**A comparison of effective electron mass and effective hole mass for crystals that contain selenium**

The 9 crystals that contain selenium in the table below are compared by their effective electron mass and effective hole mass, which were computed with the unnamed plane-wave code at the PBE+D3(BJ) level. It should be kept in mind that calculations of this kind do not show whether all of these crystals can actually be made, and some of them exist only on paper.

```
crystal            electron mass (mₑ)  hole mass (mₑ)
In2Se3 (Pnma)                     0.1           0.620
GaIn3Se2S2 (Pm)                   0.1           0.198
Mo4Se3S5 (P3m1)                   0.7           0.948
Ga2In2Se3S (P3m1)                 0.1           0.178
ZnPbTeSe (R3m)                    0.3           0.535
HgPbTeSe (R3m)                    0.5           0.575
CdPbTeSe (R3m)                    0.4           0.742
Bi4Se3S3 (P2/m)                   0.2           0.202
MoSe2 (R3m)                       0.6           0.888
```

The effective hole mass and the effective electron mass appear to be linked, since a larger effective hole mass generally comes with a larger effective electron mass in this set. In2Se3 does not follow this trend, however: its effective hole mass is larger than that of ZnPbTeSe (0.620 mₑ against 0.535 mₑ), yet its effective electron mass, 0.1 mₑ, is smaller than the 0.3 mₑ of ZnPbTeSe.

Taking only the 3 crystals that contain indium, the mean effective electron mass is 0.1 mₑ, while for the remaining crystals it is 0.5 mₑ. For the series ZnPbTeSe 0.3 mₑ, CdPbTeSe 0.4 mₑ, HgPbTeSe 0.5 mₑ, in which a single element moves down its group of the periodic table, each step brings an increase in effective electron mass.